Below you will find 10 crystals that contain indium. Their effective hole mass, band gap and effective electron mass were calculated with r2SCAN+D3(BJ), and VASP 6.6.1 was the program used. The structures used here were relaxed beforehand with a different method, PBEsol. The mean atomic mass in the table is not a calculated result. It follows directly from the chemical formula.

\begin{tabular}{lrrrr}
\hline
crystal & hole mass (mₑ) & band gap (eV) & electron mass (mₑ) & mean atomic mass (u) \\
\hline
GaInN2 (Cm) & 0.26 & 0.841 & 0.097 & 53.14 \\
Al2Ga2InAs5 (I-4m2) & 0.18 & 1.115 & 0.085 & 68.28 \\
Al2In3As4P (Cm) & 0.18 & 1.116 & 0.083 & 72.91 \\
InB3N4 (P-43m) & 0.94 & 3.881 & 0.840 & 25.41 \\
Al2GaInO6 (Cm) & 3.17 & 3.408 & 0.322 & 33.45 \\
AlInSbP (P3m1) & 0.22 & 0.447 & 0.106 & 73.63 \\
Al3InSb2As2 (Fmm2) & 0.18 & 0.903 & 0.140 & 73.64 \\
AlGaInN3 (Imm2) & 0.42 & 1.602 & 0.177 & 42.26 \\
AlIn4As5 (R3m) & 0.09 & 0.454 & 0.034 & 86.09 \\
CsInSe3 (P2\_1/c) & 1.28 & 1.792 & 0.497 & 96.93 \\
\hline
\end{tabular}

One trend stands out: when the effective hole mass is larger, the effective electron mass is in most cases larger too. Looking closely, GaInN2 and Al3InSb2As2 do not fit the pattern. The effective hole mass is 0.26 mₑ for GaInN2 and 0.18 mₑ for Al3InSb2As2, while the effective electron mass is 0.097 mₑ for GaInN2 and 0.140 mₑ for Al3InSb2As2, so the effective electron mass of GaInN2 is smaller. Likewise, comparing Al2GaInO6 and InB3N4 shows that the tendency does not always hold. The effective hole mass is larger for Al2GaInO6 (3.17 mₑ) than for InB3N4 (0.94 mₑ), but the effective electron mass is smaller for Al2GaInO6 (0.322 mₑ) than for InB3N4 (0.840 mₑ). If we average separately, the 7 crystals that contain aluminium reach a mean effective electron mass of 0.135 mₑ, and the rest reach 0.478 mₑ. Looking down the column, InB3N4 has the largest effective electron mass in the table (0.840 mₑ), while AlIn4As5 has the smallest (0.034 mₑ).